### Crystals of three elements: formation energy, elastic constant C44, Poisson's ratio and elastic constant C13

For 10 crystals of three elements, the table gives the formation energy, elastic constant C44, Poisson's ratio and elastic constant C13 that MACE-MPA-0+D3(BJ) calculations in MACE yield.

```
crystal           formation energy (eV/atom)  C44 (GPa)  Poisson's ratio  C13 (GPa)
LiAgCl2 (P4/mmm)                     -1.2558      10.78           0.3586         30
InPO4 (I4_1/amd)                     -2.2138      71.84           0.3277        146
Hf5SiN8 (R-3m)                       -1.5633      78.52           0.3183        131
Yb2SO (P4/mmm)                       -2.6309      23.12           0.3101         40
AlIn3O6 (R3)                         -2.1233      76.50           0.3045        109
La2GeBr2 (R-3m)                      -1.6833       4.11           0.3026          7
Li2PdH4 (I4/mmm)                     -0.3830       9.69           0.3018          9
TiSn4S10 (P-3m1)                     -0.7002      13.22           0.2537         15
SnSiO4 (I-4)                         -2.2308      15.98           0.2419         20
Hf3Se5S (P31m)                       -1.4382      14.39           0.1926          9
```

The elastic constant C13 and the Poisson's ratio tend to rise together: a higher elastic constant C13 usually comes with a higher Poisson's ratio. The tendency does not hold for SnSiO4 and La2GeBr2. Although SnSiO4 has a higher elastic constant C13 (20 GPa against 7 GPa), its Poisson's ratio is lower than that of La2GeBr2 (0.2419 against 0.3026).